### Results for crystals of space group R-3m: volume per atom and density

For this report I calculated the volume per atom and density of 13 crystals of space group R-3m with PET-OMat-S, using UPET, and the results are collected in the table. Unlike the other columns, the mean atomic mass comes from the formula and not from the calculations.

| crystal | volume per atom (Å³) | mean atomic mass (u) | density (g/cm³) |
|---|---|---|---|
| Si4Ge | 20.984 | 37.0 | 2.927 |
| BP | 11.790 | 20.9 | 2.942 |
| Rb2O | 34.139 | 62.3 | 3.031 |
| NaNdS2 | 24.773 | 57.8 | 3.877 |
| MgCdS2 | 19.419 | 50.2 | 4.293 |
| YCuO2 | 15.559 | 46.1 | 4.921 |
| Mg3ZnTe4 | 26.109 | 81.1 | 5.157 |
| CaZnTe2 | 28.477 | 90.2 | 5.258 |
| AlRh | 14.242 | 64.9 | 7.572 |
| CoGe | 12.870 | 65.8 | 8.487 |
| NiCu3 | 11.459 | 62.3 | 9.033 |
| CoAg | 14.501 | 83.4 | 9.551 |
| Ti4FeCuIr2 | 14.523 | 86.9 | 9.937 |

When I compared the mean atomic mass with the density, a higher mean atomic mass was most of the time linked to a higher density. For Mg3ZnTe4 and NiCu3, the relation is reversed. The mean atomic mass of Mg3ZnTe4 is higher (81.1 u against 62.3 u), but its density is lower (5.157 g/cm³ against 9.033 g/cm³). At first it seemed odd to me that Mg3ZnTe4 is less dense than NiCu3 while having heavier atoms. The explanation is that the volume per atom is 26.109 Å³ in Mg3ZnTe4 against 11.459 Å³ in NiCu3, and density is mean atomic mass divided by volume per atom. I found the highest density for Ti4FeCuIr2, at 9.937 g/cm³, while the lowest belongs to Si4Ge, at 2.927 g/cm³. For the 3 crystals that contain copper, I got a mean density of 7.964 g/cm³, compared with 5.309 g/cm³ for all other crystals in the table.